The following 18 point defects in crystals that contain phosphorus were calculated with SevenNet-l3i5 in SevenNet, and the table reports their change in volume per atom and distance to the site's neighbours.

```
crystal     crystal structure                                            defect  change in volume (%)  mean distance to neighbours (Å)
B2PN                    P-4m2                                            25% Si                 14.16                           1.9919
BP                   wurtzite                                          6.25% Sn                  4.32                           2.4264
Ga3In2P5                   Cm                                          16.7% Pb                  4.11                           2.6681
GaInAsP                    Cm                                            25% Te                  3.57                           2.7443
ZnP2                   Pna2_1                        Sn-doped, cell of 24 atoms                  3.09                           2.5625
Ga2In2Sb3P                R3m                                          12.5% Pb                  2.52                           2.8890
CaLiP                   P-62m                        In-doped, cell of 27 atoms                  1.88                           3.0617
GaPO4                     I-4                        As-doped, cell of 30 atoms                  1.74                           1.7143
RbSn2P3O12                R-3                        Pb-doped, cell of 36 atoms                  1.44                           2.1781
AlGaIn3P5                 R3m                        Sb-doped, cell of 40 atoms                  1.42                           2.6460
Al2Ga4As5P               P3m1                        In-doped, cell of 36 atoms                  1.35                           2.6339
Al6Sb3AsP2                 Cm                        Te-doped, cell of 48 atoms                  1.11                           2.7793
Li3P                 P6_3/mmc  12.5% Ge, +2% biaxial strain in the (0001) plane                  0.71                           2.7022
TaNbP2                   Imm2                                          6.25% As                  0.62                           2.5784
Al4SbP3                    Cm                        Ga-doped, cell of 32 atoms                 -0.02                           2.4604
In3Sb2P                  P3m1                                          12.5% Ge                 -1.69                           2.6670
ZnSiP2                   P3m1                                            25% Cu                 -2.81                           2.2343
In5As2P3                I-4m2                                            20% Si                 -5.42                           2.4148
```

The distances to the site's neighbours and changes in volume per atom listed here do not follow each other in any evident way. BP with 6.25% Sn and In5As2P3 with 20% Si have nearly the same distance to the site's neighbours (2.4264 Å and 2.4148 Å) but clearly different changes in volume per atom (4.32 % and -5.42 %). Among the crystals listed, In-doped CaLiP has the largest distance to the site's neighbours, at 3.0617 Å, while As-doped GaPO4 has the smallest, at 1.7143 Å.